### Results for point defects in crystals that contain oxygen: maximum gap near the Fermi level and distance to the site's neighbours

For 13 point defects in crystals that contain oxygen, the maximum gap near the Fermi level and distance to the site's neighbours were calculated with PBE using Quantum ESPRESSO, and the results are gathered in the following table.

| crystal | crystal structure | defect | max. gap near the Fermi level (eV) | mean distance to neighbours (Å) |
|---|---|---|---|---|
| BaZrO3 | cubic perovskite | 4.17% As | 1.50 | 2.52 |
| TiO2 | Pnma | N-doped, cell of 24 atoms | 1.19 | 1.90 |
| Al3InO6 | R3 | Hg-doped, cell of 40 atoms | 2.49 | 2.27 |
| TiSiO4 | C2 | 12.5% F | 3.89 | 1.77 |
| Zr2HfSiO8 | Cmmm | Nb-doped, cell of 48 atoms | 1.58 | 2.08 |
| ZrTi3O8 | C222 | Hf-doped, cell of 36 atoms | 2.48 | 2.08 |
| Zr2TiGeO8 | Pmmm | 16.7% La | 1.75 | 2.33 |
| KLaTi2O6 | Amm2 | P-doped, cell of 30 atoms | 0.48 | 2.43 |
| BaSrTi2O6 | Amm2 | 16.7% P | 0.98 | 2.56 |
| Cu2S3O12 | R-3 | Cd-doped, cell of 34 atoms | 4.26 | 2.30 |
| Al2O3 | R3m | 16.7% N, −2% biaxial strain in the (0001) plane | 2.34 | 2.06 |
| La2O3 | P-3m1 | As-doped, cell of 30 atoms | 2.50 | 3.09 |
| HfGeO4 | I4_1/a | V-doped, cell of 24 atoms | 1.15 | 2.13 |

Of all the crystals listed, As-doped La2O3 shows the largest distance to the site's neighbours (3.09 Å), while the smallest distance to the site's neighbours belongs to TiSiO4 with 12.5% F (1.77 Å). In this table, the maximum gap near the Fermi level and the distance to the site's neighbours do not appear to be related in any clear way. Although the maximum gap near the Fermi level of Hg-doped Al3InO6 (2.49 eV) is almost identical to that of As-doped La2O3 (2.50 eV), the two differ markedly in distance to the site's neighbours, with 2.27 Å against 3.09 Å.